# Densities of crystals of space group R3m that contain phosphorus

Using the chgnet package and CHGNet 0.3.0, the densities were calculated for 17 crystals of space group R3m that contain phosphorus, as listed in the table below. The mean atomic mass in the table is not a calculated result. It follows directly from the formula.

| crystal | density (g/cm³) | mean atomic mass (u) |
|---|---|---|
| In5As2P2N | 5.30 | 79.99 |
| Ga5As4P | 4.91 | 67.93 |
| Ga4As3P | 4.86 | 66.83 |
| Ga2PN | 4.72 | 46.11 |
| Ga5As2P3 | 4.50 | 59.14 |
| GaInP2 | 4.43 | 61.62 |
| Al3Ga4As6P | 4.30 | 60.02 |
| Ga4InP5 | 4.20 | 54.86 |
| Li2Zn2AsP | 4.12 | 41.76 |
| AlGaIn2P4 | 4.04 | 56.28 |
| B5As2P2N | 4.04 | 27.98 |
| Fe3PO7 | 3.85 | 28.23 |
| AlInP2 | 3.67 | 50.94 |
| Al8Sb4AsP3 | 3.63 | 54.42 |
| Al5As3P2 | 3.15 | 42.16 |
| Al5As2P2N | 3.07 | 36.07 |
| Al3InP4 | 3.02 | 39.96 |

In5As2P2N has the highest density in the table, at 5.30 g/cm³, and Al3InP4 the lowest, at 3.02 g/cm³. A higher mean atomic mass tends to come with a higher density in this table.

It does not hold for Al5As3P2 and B5As2P2N. Here the crystal with the higher mean atomic mass, Al5As3P2 (42.16 u against 27.98 u), is also the one whose density is lower (3.15 g/cm³ against 4.04 g/cm³). Why is Al5As3P2 less dense than B5As2P2N when its atoms are heavier? Its volume per atom is larger, 22.21 Å³ against 11.51 Å³. Density equals mean atomic mass divided by volume per atom, so the extra room is enough to give Al5As3P2 the lower value. On average, the density comes to 3.55 g/cm³ for the 7 crystals that contain aluminium and to 4.49 g/cm³ for the remaining ones.